The mean nearest-neighbour distance, band gap and density given here for 8 crystals of space group Pmc2_1 came from AM05 calculations run in SIESTA 5.4.2.

```
crystal   mean nearest-neighbour distance (Å)  band gap (eV)  density (g/cm³)
TaInSeS                                  2.60           0.00              7.7
AlNi2As                                  2.35           0.00              7.0
CoCuSiGe                                 2.31           0.00              7.2
MgZnO2                                   1.98           2.09              4.2
ZnGeN2                                   1.91           1.39              6.0
TaNbO5                                   1.86           2.58              4.9
LiHS                                     1.76           3.40              1.4
AlBN2                                    1.66           3.96              3.4
```

The density ranged from 1.4 g/cm³ for LiHS to 7.7 g/cm³ for TaInSeS. In most pairs of crystals, the one with the higher density had the smaller band gap. TaNbO5 and MgZnO2 did not fit this. The density of TaNbO5 was higher (4.9 g/cm³ against 4.2 g/cm³), but its band gap, 2.58 eV, was larger than the 2.09 eV of MgZnO2.